The table lists the effective electron mass, density and mean nearest-neighbour distance of 7 crystals that contain nitrogen. The values were calculated with PBE in VASP 6.6.1. The mean atomic mass comes from the formula alone, not from the calculations.

```
crystal,structure,mean atomic mass (u),electron mass (mₑ),density (g/cm³),mean nearest-neighbour distance (Å)
Y2AlIn2N5,Imm2,50,0.2,6.469,2.271
Al4As3N,I-42m,43,0.2,3.719,2.155
Ca3Ga2N4,C2/c,35,0.2,4.151,2.134
AlGaIn3N5,Cm,51,0.1,6.089,2.005
AlGa5N6,R3,38,0.2,5.497,1.940
Al4GaBN6,P3m1,23,0.3,3.735,1.821
NaLiSi4N6,Cm,19,0.4,3.010,1.805
```

The mean atomic mass and the density tend to rise together. A higher mean atomic mass usually goes with a higher density. Al4As3N and Ca3Ga2N4 are an exception. Al4As3N has the higher mean atomic mass (43 u against 35 u). Yet its density is lower, at 3.719 g/cm³ against 4.151 g/cm³. The density of Al4As3N is below that of Ca3Ga2N4, even though Al4As3N has the heavier atoms. This follows from the volume per atom. For Al4As3N it is 19.4 Å³, and for Ca3Ga2N4 it is 14.0 Å³. The larger volume more than makes up for the higher mass.